## Calculated density and volume per atom of crystals that contain molybdenum

For 6 crystals that contain molybdenum, the density and volume per atom were calculated with PET-OMat-S using UPET, and the results are collected in the following table. While the other quantities were calculated, the mean atomic mass is obtained simply from the formula.

```
crystal	structure	density (g/cm³)	volume per atom (Å³)	mean atomic mass (u)
MoO2	I4/m	4.7	15.04	42.65
HfTi2MoO8	C222	5.4	12.78	41.51
VCo2MoSi2	Fmm2	6.4	13.93	53.49
MoTe2	Pnnm	8.0	24.35	117.05
WMoSi	half-Heusler	9.6	17.83	102.62
Hf5MoC4	P-3m1	11.6	14.78	103.64
```

Crystals with a larger volume per atom tend to have a higher mean atomic mass as well, although the relation is not strict. Not every pair follows this rule. With 15.04 Å³ against 13.93 Å³, MoO2 has a larger volume per atom than VCo2MoSi2, but its mean atomic mass is lower: 42.65 u compared with 53.49 u. Little separates MoO2 and Hf5MoC4 in volume per atom (15.04 Å³ and 14.78 Å³), but their mean atomic mass clearly differs, at 42.65 u and 103.64 u respectively.